The transverse speed of sound, elastic constant C33, elastic constant C11 and elastic constant C13 of the 9 crystals that contain selenium in the following table are calculated values, obtained with PET-OMat-S as implemented in UPET.

```
crystal,structure,transverse speed of sound (km/s),C33 (GPa),C11 (GPa),C13 (GPa)
Zn2SeS,P3m1,2.53,120,103.15,35
GaCuSeS,P3m1,2.06,120,87.34,35
Na6ZnSe3S,P6_3mc,1.98,40,43.22,17
GeSn2Te2Se,P-3m1,1.96,59,72.94,35
Cd5Se2S3,I-4m2,1.85,62,77.37,43
Sn2Pb2TeSe2S,P4/mmm,1.79,112,73.16,15
Mg2HgTe2Se,I-4m2,1.68,45,59.89,31
Cd3Hg3Te5Se,P3m1,1.42,59,53.06,21
MgHg4Te2Se3,R3m,1.42,62,61.92,24
```

There is a general tendency for the elastic constant C33 to be higher in crystals whose elastic constant C11 is higher. GeSn2Te2Se and MgHg4Te2Se3 go against this: GeSn2Te2Se has the higher elastic constant C11 of the two (72.94 GPa against 61.92 GPa), yet its elastic constant C33 is lower (59 GPa against 62 GPa).